# The density of states near the Fermi level, defect formation energy and maximum atomic spin moment of point defects in crystals that contain iron, as calculated

Below are the density of states near the Fermi level, defect formation energy and maximum atomic spin moment of 11 point defects in crystals that contain iron, all calculated with PBEsol in VASP 6.6.1.

| crystal | crystal structure | defect | DOS within 0.4 eV of the Fermi level (states/eV per atom) | defect formation energy (eV) | max. spin moment of an atom (μB) |
|---|---|---|---|---|---|
| Sr3Fe2CuO6 | P4/mmm | O interstitial, cell of 49 atoms | 0.372 | -2.522 | 3.4 |
| FeCuSe2 | P-42m | Cu-on-Fe antisite, cell of 32 atoms | 0.476 | 0.527 | 2.8 |
| FeCu2Se2S | P3m1 | Fe-on-Cu antisite (next to 4 S), cell of 36 atoms | 0.513 | -0.256 | 2.8 |
| Cr2FeS4 | spinel | Fe-on-Cr antisite, cell of 28 atoms | 0.627 | 0.831 | 2.8 |
| LiFeP | P4/nmm | Fe-on-Li antisite, cell of 24 atoms | 0.638 | 1.460 | 2.8 |
| MnFeNi3Pd3 | P-4m2 | Ni vacancy (next to 4 Fe, 4 Ni and 4 Pd), cell of 31 atoms | 0.769 | 1.743 | 3.7 |
| AlFe3 | Cu3Au type | Al vacancy, cell of 31 atoms | 0.791 | 2.609 | 2.4 |
| ZnFe2HgSb4 | P-3m1 | Zn-on-Hg antisite, cell of 48 atoms | 0.803 | -0.149 | 1.3 |
| FePt | P4/mmm | Fe-on-Pt antisite, cell of 32 atoms | 0.834 | 1.218 | 2.9 |
| FeNi | P4/mmm | Fe vacancy, −4.5% biaxial strain in the (001) plane, cell of 31 atoms | 0.972 | 1.633 | 2.6 |
| YScFe4 | F-43m | Y vacancy, cell of 23 atoms | 1.044 | 3.088 | 1.8 |

Where the defect formation energy is higher, the density of states near the Fermi level tends to be higher too. The Fe-on-Li antisite in LiFeP and the Zn-on-Hg antisite in ZnFe2HgSb4 go the other way. The defect formation energy is 1.460 eV for the Fe-on-Li antisite in LiFeP and -0.149 eV for the Zn-on-Hg antisite in ZnFe2HgSb4, so higher for the Fe-on-Li antisite in LiFeP, but the density of states near the Fermi level of the Fe-on-Li antisite in LiFeP is lower, 0.638 states/eV per atom against 0.803 states/eV per atom.

The defects are neutral, and their energies are for atoms exchanged with the pure elements.